The table below lists the maximum atomic spin moment and density of states near the Fermi level of 8 point defects in crystals that contain platinum, all calculated with PBE in VASP.

```
crystal      crystal structure                                                                                             defect  max. spin moment of an atom (μB)  DOS within 0.4 eV of the Fermi level (states/eV per atom)
CoPtO2                    R-3m                                                14.3% Fe, −2.25% biaxial strain in the (0001) plane                              0.74                                                       0.37
ScTaFe3Pt3               P-4m2  Fe vacancy (next to 4 Fe, 4 Pt and 4 Ta), −1% biaxial strain in the (001) plane, cell of 31 atoms                              2.29                                                       0.68
FePt                    P4/mmm                                                  12.5% Au, +1.6% biaxial strain in the (001) plane                              2.98                                                       0.78
Fe3CoNi3Pt5               P2/m                                  Pt-on-Ni antisite (next to 1 Co, 4 Fe and 7 Pt), cell of 24 atoms                              3.12                                                       0.88
Fe2Co3Pt3                P-4m2                                         Co vacancy (next to 4 Co, 4 Fe and 4 Pt), cell of 31 atoms                              3.01                                                       0.95
FePt3                   P4/mmm                                                                         Cu-doped, cell of 32 atoms                              3.29                                                       0.96
Mn3Ni8Pt                P4/mmm                                                                                           12.5% Co                              3.38                                                       1.08
VPt3                Cu3Au type                                                                         Fe-doped, cell of 32 atoms                              3.28                                                       1.10
```

As a rule of thumb, the density of states near the Fermi level follows the maximum atomic spin moment here. A crystal whose maximum atomic spin moment is larger mostly has a density of states near the Fermi level that is higher. Compare the Pt-on-Ni antisite in Fe3CoNi3Pt5 and the Co vacancy in Fe2Co3Pt3: the maximum atomic spin moment is larger for the Pt-on-Ni antisite in Fe3CoNi3Pt5 (3.12 μB, against 3.01 μB), while the density of states near the Fermi level is lower (0.88 states/eV per atom, against 0.95 states/eV per atom). Of all the crystals in the table, Fe-doped VPt3 has the highest density of states near the Fermi level, at 1.10 states/eV per atom, and CoPtO2 with 14.3% Fe has the lowest, at 0.37 states/eV per atom.